**Survey of band gaps across crystals that contain molybdenum**

We consider 8 crystals that contain molybdenum. Their band gaps were computed in VASP at the HSEsol level and are listed below. The crystal structures had been relaxed beforehand with PBE. Unlike the other columns, the mean atomic mass requires no calculation. The formula determines it.

| crystal | structure | mean atomic mass (u) | band gap (eV) |
|---|---|---|---|
| CsScWMoO8 | P3m1 | 49 | 5.300 |
| WMoTeO9 | P3m1 | 46 | 2.352 |
| MoTe2O9 | P-3m1 | 41 | 1.541 |
| W2MoO9 | P-3m1 | 51 | 1.125 |
| WMoO4 | Pc | 57 | 0.000 |
| ZrMoS2 | Pmm2 | 63 | 0.000 |
| TlMo3Te3 | P6_3/m | 125 | 0.000 |
| MoSn3S8 | R-3m | 59 | 0.000 |

We may divide the table into two groups. The 5 crystals that contain oxygen have a mean band gap of 2.064 eV. The others have one of 0.000 eV. An inverse trend is visible. Crystals with a higher mean atomic mass mostly show a smaller band gap. Compare CsScWMoO8 and MoTe2O9. The mean atomic mass of CsScWMoO8 is higher, at 49 u against 41 u. Yet its band gap is larger: 5.300 eV against 1.541 eV.